# Minimum direct gap, electron affinity and ionisation energy across films that contain gallium

The table lists the minimum direct gap, electron affinity and ionisation energy of 8 films that contain gallium, calculated with vdW-DF2 in SIESTA. These calculations use structures previously relaxed with PBEsol.

| crystal | crystal structure | film | minimum direct gap (eV) | electron affinity (eV) | ionisation energy (eV) |
|---|---|---|---|---|---|
| Ga2O3(100) | C2/m | 17.9 Å | 2.2 | 5.25 | 7.4 |
| InGaZnO4(11-20) | R3m | 5.0 Å | 1.2 | 4.96 | 6.1 |
| GaInN2(11-20) | P3m1 | 8.4 Å | 0.7 | 4.92 | 5.6 |
| Al2Ga2InP5(11-20) | R3m | 5.9 Å | 0.7 | 4.89 | 5.6 |
| GaInP2(110) | I-42d | 6.0 Å | 0.9 | 4.79 | 5.5 |
| AlGaInN3(11-20) | P3m1 | 8.1 Å | 1.0 | 4.54 | 5.5 |
| GaAgSe2(110) | I-42d | 8.4 Å | 1.4 | 4.48 | 5.9 |
| GaN(10-10) | wurtzite | 5.5 Å | 2.0 | 4.07 | 6.0 |

Averaged over the 5 crystals that contain indium, the minimum direct gap is 0.9 eV. The other crystals average 1.9 eV. In general, where the minimum direct gap is larger, the ionisation energy is higher too. One exception is AlGaInN3(11-20) compared with GaInN2(11-20). Its minimum direct gap is larger (1.0 eV against 0.7 eV), while its ionisation energy is lower (5.5 eV against 5.6 eV).